**Volume per atom, density and formation energy of crystals of space group Cm**

For 12 crystals of space group Cm, the volume per atom, density and formation energy were calculated with PBEsol. The calculations were done in Quantum ESPRESSO. The table shows the results.

```
crystal        volume per atom (Å³)  density (g/cm³)  formation energy (eV/atom)
Hf2Ti2ZnAu                    17.73            11.16                       -0.29
Zr2HfMoN4                     11.46             9.29                       -1.31
AlBiO3                        11.67             8.08                       -2.15
Zr2HfTi3N6                    10.52             7.75                       -1.92
Cd4HgTe5                      34.44             6.21                       -0.32
Cd4HgSe5                      28.38             6.12                       -0.48
Zn2Cd4Te3Se3                  29.02             5.72                       -0.46
Cd4HgS5                       24.95             5.40                       -0.54
AlSb                          24.26             5.09                        0.14
MgHf2ZnAl8N12                 11.40             5.04                       -1.37
Al3Sb3As4P2                   23.66             4.73                       -0.12
AlGaPN                        14.97             3.93                       -0.56
```

In most cases, a higher formation energy goes with a larger volume per atom. The trend does not hold for Hf2Ti2ZnAu and Cd4HgSe5. Hf2Ti2ZnAu has a formation energy of -0.29 eV/atom, while Cd4HgSe5 has -0.48 eV/atom. However, Hf2Ti2ZnAu has a volume per atom of 17.73 Å³, which is smaller than the 28.38 Å³ of Cd4HgSe5. AlSb and Cd4HgTe5 also do not follow the tendency. Of the two, AlSb has the higher formation energy, 0.14 eV/atom compared with -0.32 eV/atom. Its volume per atom, however, is smaller. It is 24.26 Å³ for AlSb and 34.44 Å³ for Cd4HgTe5. A mean volume per atom of 29.20 Å³ is found for the 4 crystals that contain cadmium. The remaining crystals give a mean of 15.71 Å³. The series Cd4HgS5 24.95 Å³, Cd4HgSe5 28.38 Å³, Cd4HgTe5 34.44 Å³ follows one group of the periodic table downward. The volume per atom becomes larger at every step. The calculations say nothing about whether a crystal can be made. Some of the crystals in this list are only on paper.